For 10 films with (010) faces we calculated the ionisation energy and minimum direct gap with r2SCAN+rVV10 in the unnamed plane-wave code, and the table collects those values. Before these calculations, the crystal structures had already been relaxed with r2SCAN.

```
crystal	crystal structure	film	ionisation energy (eV)	minimum direct gap (eV)
PbSO3(010)	P2_1/m	5.3 Å	6.40	3.8
AlGaO3(010)	Cc	5.6 Å	7.35	3.7
Al2Ga2AsP3(010)	Cm	3.9 Å	5.98	2.5
GaIn3P4(010)	Cm	4.1 Å	5.67	2.3
TaVO5(010)	P2_1/m	9.3 Å	6.68	1.5
Cd2Hg3Te3Se2(010)	Cm	9.2 Å	5.46	1.2
ZnCd2Hg3Te3S3(010)	Cm	13.0 Å	5.54	0.8
SnPb4Te2S3(010)	I4mm	9.3 Å	4.13	0.5
CdPbAsP(010)	Cc	12.9 Å	5.13	0.4
Cu2GeSe3(010)	Cc	17.9 Å	4.93	0.2
```

A crystal with a higher ionisation energy here usually also has a larger minimum direct gap, though it isn't a strict rule. Not every crystal fits, though. TaVO5(010) has an ionisation energy of 6.68 eV against 5.98 eV for Al2Ga2AsP3(010), but its minimum direct gap, at 1.5 eV, is smaller than the 2.5 eV of Al2Ga2AsP3(010). The 3 crystals that contain oxygen have a mean ionisation energy of 6.81 eV, and the rest have one of 5.26 eV. The ionisation energy spans from 4.13 eV for SnPb4Te2S3(010) up to 7.35 eV for AlGaO3(010).